## Point defects in crystals that contain tellurium: distance to the site's neighbours and change in volume per atom

The table below lists the calculated distance to the site's neighbours and change in volume per atom of 11 point defects in crystals that contain tellurium, obtained with LDA in the unnamed plane-wave code.

| crystal | crystal structure | defect | mean distance to neighbours (Å) | change in volume (%) |
|---|---|---|---|---|
| Hg6TeSe3S2 | P3m1 | N-doped, cell of 48 atoms | 2.129 | -1.676 |
| TaAu3Te2S2 | Cmm2 | Mo-doped, −0.8% biaxial strain in the (010) plane, cell of 32 atoms | 2.281 | -0.150 |
| GaCuTeSe | I2_12_12_1 | Sb-doped, cell of 32 atoms | 2.518 | 1.180 |
| Cd7Te2S5 | R3m | Sb-doped, cell of 42 atoms | 2.685 | -0.296 |
| MgSnTeS | R3m | Se-doped, cell of 52 atoms | 2.724 | 0.466 |
| Be2Cd2HgTe5 | R3m | Cl-doped, cell of 30 atoms | 2.790 | -2.453 |
| InTe | I4/mmm | 6.25% P, +1% biaxial strain in the (001) plane | 2.812 | -0.753 |
| AlAgTe2 | I-42d | 25% Sn | 2.882 | 4.059 |
| Pb3TeSe2 | C2/m | 25% As | 2.945 | -1.948 |
| ZnCdTeSe | R3m | Bi-doped, cell of 28 atoms | 2.947 | 2.918 |
| CdPbTe2 | R-3m | Sb-doped, cell of 28 atoms | 3.079 | -0.528 |

At the top of the range stands Sb-doped CdPbTe2, with a distance to the site's neighbours of 3.079 Å. At the bottom stands N-doped Hg6TeSe3S2, with 2.129 Å. No clear connection between distance to the site's neighbours and change in volume per atom can be read from these values. Both Pb3TeSe2 with 25% As and Bi-doped ZnCdTeSe have close values of distance to the site's neighbours (2.945 Å and 2.947 Å), yet Pb3TeSe2 with 25% As has a change in volume per atom of -1.948 % and Bi-doped ZnCdTeSe one of 2.918 %. Among the crystals, 4 contain sulfur. Their mean distance to the site's neighbours is 2.455 Å, while that of the others is 2.853 Å.